For 11 crystals of two elements, the density and Fermi velocity were calculated with the unnamed code at the r2SCAN level. The results are given in the table.

| crystal | structure | density (g/cm³) | mean Fermi velocity (×10⁵ m/s) |
|---|---|---|---|
| CsS2 | I4/mmm | 3.071 | 1.93 |
| TiAl | P4/nmm | 3.815 | 3.61 |
| TiN | P6_3/mmc | 4.618 | 5.00 |
| NaIn | Fd-3m | 4.654 | 7.11 |
| TiTe | NiAs type | 6.826 | 2.11 |
| CoMo | CsCl type | 9.543 | 5.05 |
| ThCd2 | P6/mmm | 9.915 | 4.86 |
| MgAu | P4/nmm | 9.995 | 9.70 |
| IrMo3 | P-6m2 | 12.981 | 4.30 |
| PtRu3 | Pmmm | 14.834 | 4.87 |
| PtRh | P-3m1 | 16.924 | 3.35 |

The Fermi velocity and the density appear to be unrelated within this set. The highest Fermi velocity in the table is found for MgAu (9.70 ×10⁵ m/s), and the lowest for CsS2 (1.93 ×10⁵ m/s).